Calculations with PBEsol in VASP 6.6.1 supplied the maximum gap near the Fermi level and distance to the site's neighbours shown here for 13 point defects in crystals that contain magnesium.

```
crystal      crystal structure                                                                 defect  max. gap near the Fermi level (eV)  mean distance to neighbours (Å)
MgZnSe2                     Cm  Al-doped, +0.8% biaxial strain in the (10-10) plane, cell of 32 atoms                               1.489                           2.4620
CaMgS2                    R-3m                                             Ga-doped, cell of 28 atoms                               1.458                           2.6585
Mg3CdF8                   C2/m                                                                6.25% O                               3.453                           2.0752
Mg4ZnO5                   R-3m                                             Cd-doped, cell of 40 atoms                               2.576                           2.2377
Mg3Ag2Te4                P-43m                                             Sb-doped, cell of 36 atoms                               0.660                           2.7639
Mg2Zn3O5                  Imm2                                             Al-doped, cell of 30 atoms                               1.545                           1.8040
Mg5SeS4                  I-4m2                                                                  25% P                               1.529                           2.5939
MgZnTe2                  P-4m2                                             Cd-doped, cell of 32 atoms                               1.521                           2.8108
Mg3Zn4Se4S3               Imm2                                                                12.5% P                               1.672                           2.3302
Mg2SiSnN4                  I-4                          25% In, +3% biaxial strain in the (001) plane                               1.317                           2.2574
MgTiIn2N4                P-6m2                                             Cd-doped, cell of 32 atoms                               0.418                           2.2173
MgZnO2                      P2                                                                 25% Ga                               1.310                           2.0655
Mg3Zn5O8                    Pm                                              F-doped, cell of 32 atoms                               1.391                           2.1753
```

Between maximum gap near the Fermi level and distance to the site's neighbours, the table shows no evident link. Al-doped Mg2Zn3O5 and Mg5SeS4 with 25% P have nearly the same maximum gap near the Fermi level (1.545 eV and 1.529 eV) but clearly different distance to the site's neighbours: 1.8040 Å against 2.5939 Å.